Calculated effective hole mass and maximum zone-centre phonon frequency without LO shift of crystals of space group P3m1 that contain tellurium

For 11 crystals of space group P3m1 that contain tellurium, the effective hole mass and maximum zone-centre phonon frequency without LO shift were calculated with PBEsol using VASP 6.6.1 and are given below.

```
crystal      hole mass (mₑ)  max. phonon at Γ, no LO shift (cm⁻¹)
Mg3Te2S               0.440                                 354.5
Cd3SnTeSe3            0.419                                 179.5
Zn6TeSe3S2            0.253                                 324.2
Zn2Cd2TeSe3           0.191                                 223.8
MgBeCd2Te4            0.297                                 452.9
Cd2PbTe3              0.507                                 148.1
LaYTe3                0.218                                 157.0
BeCd3TeSe3            0.232                                 498.4
MgCd2Te2Se            0.211                                 245.6
Zn3HgTe4              0.134                                 191.6
Mg3Zn2CdTe6           0.331                                 283.6
```

Values of effective hole mass extend from 0.134 mₑ, calculated for Zn3HgTe4, up to 0.507 mₑ, calculated for Cd2PbTe3. No consistent connection is found here between maximum zone-centre phonon frequency without LO shift and effective hole mass. A mean effective hole mass of 0.227 mₑ is found for the 4 crystals that contain zinc. The others average 0.332 mₑ.